## Crystals that contain lanthanum compared by density of states near the Fermi level, formation energy, volume per atom and density

This table covers 10 crystals that contain lanthanum. For each, it gives the density of states near the Fermi level, formation energy, volume per atom and density, calculated with PBEsol in Quantum ESPRESSO 7.5.

| crystal | structure | DOS within 0.2 eV of the Fermi level (states/eV per atom) | formation energy (eV/atom) | volume per atom (Å³) | density (g/cm³) |
|---|---|---|---|---|---|
| LaGaPb | P6_3/mmc | 0.318 | −0.486 | 26.7 | 8.6 |
| LaGaIn | P-6m2 | 0.553 | −0.587 | 25.7 | 7.0 |
| LaZrCoAu | Amm2 | 0.869 | −0.274 | 20.6 | 9.8 |
| LaAg3Si2 | P6/mmm | 0.435 | −0.185 | 19.1 | 7.5 |
| LiLaGeP2 | Pmmm | 0.293 | −0.782 | 18.8 | 4.9 |
| LaH2 | rutile | 0.505 | −0.415 | 15.9 | 4.9 |
| NaLaTiNbO6 | F-43m | 0.209 | −2.959 | 12.1 | 5.5 |
| La2GaRuO6 | P4/mmm | 0.330 | −2.397 | 11.8 | 7.6 |
| La2TiNiO6 | P4/mmm | 0.195 | −2.871 | 11.5 | 6.9 |
| LaH3 | Fm-3m | 0.038 | −0.647 | 10.4 | 5.7 |

LaGaPb has the largest volume per atom, 26.7 Å³. LaH3 has the smallest volume per atom, 10.4 Å³. In most cases, a larger volume per atom goes with a higher density of states near the Fermi level. Compare LaGaPb with LaH2. The volume per atom of LaGaPb is larger, at 26.7 Å³ against 15.9 Å³. But its density of states near the Fermi level is lower, at 0.318 states/eV per atom against 0.505 states/eV per atom. Likewise, LiLaGeP2 has a larger volume per atom than La2GaRuO6 (18.8 Å³ vs. 11.8 Å³) but a lower density of states near the Fermi level (0.293 states/eV per atom vs. 0.330 states/eV per atom). For the 3 crystals that contain oxygen, the volume per atom averages 11.8 Å³. The remaining crystals average 19.6 Å³.